## Results for sulfur-doped crystals that contain nitrogen: change in volume per atom, substitution energy and distance to the site's neighbours

The table lists change in volume per atom, substitution energy and distance to the site's neighbours for 12 sulfur-doped crystals that contain nitrogen, all calculated with PET-OMAD-S in UPET.

```
crystal     crystal structure                     defect  change in volume (%)  substitution energy (eV)  mean distance to neighbours (Å)
Al3GaAs2N2                R3m  S-doped, cell of 32 atoms                 4.713                    -0.323                           2.4211
Ge3N4                   Fd-3m  S-doped, cell of 28 atoms                 4.438                     1.831                           2.2702
Nb2MoN3                 P-6m2  S-doped, cell of 24 atoms                 3.712                     1.880                           2.3251
Ga4PN3                  P-43m  S-doped, cell of 32 atoms                 3.527                    -0.518                           2.3671
Ti2AlN               P6_3/mmc  S-doped, cell of 32 atoms                 3.196                     2.581                           2.2312
Hf5C2N3                  R-3m  S-doped, cell of 30 atoms                 3.106                     1.941                           2.4768
Ti4C3N                  Pm-3m  S-doped, cell of 32 atoms                 3.063                    -0.089                           2.2963
Hf2Ti2CN3              P4/mmm  S-doped, cell of 32 atoms                 2.948                     0.028                           2.4029
WMoN2                P6_3/mmc  S-doped, cell of 32 atoms                 2.888                     1.910                           2.3159
Hf2TiNb3N6               P3m1  S-doped, cell of 48 atoms                 2.161                     2.925                           2.3714
Al2PN                     R3m  S-doped, cell of 28 atoms                -0.115                    -1.245                           2.3046
Ga3AsPN                  P3m1  S-doped, cell of 24 atoms                -0.634                    -1.103                           2.3797
```

At the top of the range in substitution energy stood S-doped Hf2TiNb3N6 with 2.925 eV, and at the bottom S-doped Al2PN with -1.245 eV. The data gave no sign of a clear link between change in volume per atom and substitution energy. Averaged over the 3 crystals that contain phosphorus, the substitution energy was -0.955 eV. For the rest it was 1.409 eV. Defect energies are for neutral defects, with atoms taken from or given to the pure elements.